We consider here 15 crystals of space group Pmm2 that contain sulfur, whose volume per atom, lattice parameter b and density were computed with GFN1-xTB in tblite 0.8.0 and are listed in the table that follows.

| crystal | volume per atom (Å³) | b (Å) | density (g/cm³) |
|---|---|---|---|
| NbMo3S8 | 17.320 | 11.34 | 5.09 |
| VWMo2S8 | 16.788 | 11.30 | 5.63 |
| NbWMo2S8 | 17.151 | 11.35 | 5.85 |
| TiW2MoS8 | 17.121 | 11.38 | 6.21 |
| VW2MoS8 | 16.683 | 11.32 | 6.40 |
| TaWMo2S8 | 17.182 | 11.42 | 6.55 |
| NbW2MoS8 | 16.990 | 11.38 | 6.62 |
| ZrTaW2S8 | 17.826 | 11.31 | 6.96 |
| VW3S8 | 16.519 | 11.35 | 7.20 |
| W3MoS8 | 17.158 | 11.52 | 7.29 |
| TaW2MoS8 | 16.977 | 11.44 | 7.34 |
| NbW3S8 | 16.891 | 11.41 | 7.38 |
| TaW3S8 | 16.842 | 11.46 | 8.13 |
| W3MoSe4S4 | 17.985 | 11.81 | 8.40 |
| W2SeS3 | 17.457 | 11.69 | 8.61 |

Taken as a whole, the table shows the lattice parameter b increasing with the density, albeit not in every case. Compare ZrTaW2S8 with TiW2MoS8. With 6.96 g/cm³ against 6.21 g/cm³, ZrTaW2S8 has a higher density, yet its lattice parameter b of 11.31 Å is smaller than the 11.38 Å of TiW2MoS8. Another case of this kind concerns VW3S8 and TaWMo2S8. Although the density of VW3S8 is higher (7.20 g/cm³, as opposed to 6.55 g/cm³ for TaWMo2S8), its lattice parameter b is smaller, namely 11.35 Å against 11.42 Å.